### Calculated lattice parameter a and band gap of crystals with the zinc-blende structure

For 17 crystals with the zinc-blende structure, lattice parameter a and band gap were calculated with optB88-vdW in SIESTA and are tabulated below. Unlike the other columns, the mean atomic mass follows from the formula alone.

```
crystal  mean atomic mass (u)   a (Å)  band gap (eV)
ZrC                        52  5.0986            0.5
SnC                        65  5.1434            0.5
AlN                        20  4.4144            3.5
BAs                        43  4.8635            1.5
ZnO                        41  4.6014            0.9
AlAs                       51  5.7626            1.7
BN                         12  3.6418            4.7
SiC                        20  4.4135            1.6
HfC                        95  5.0424            0.3
GaSb                       96  6.2507            0.0
SiSn                       73  6.1135            0.2
CdO                        64  5.1241            0.0
ZnSe                       72  5.7786            1.1
BP                         21  4.5978            1.5
SrO                        52  5.5965            2.5
GaAs                       72  5.7752            0.0
InN                        64  5.0746            0.0
```

Crystals whose mean atomic mass is higher tend to have a smaller band gap. An exception: HfC has the higher mean atomic mass (95 u against 64 u for CdO) but a larger band gap (0.3 eV against 0.0 eV).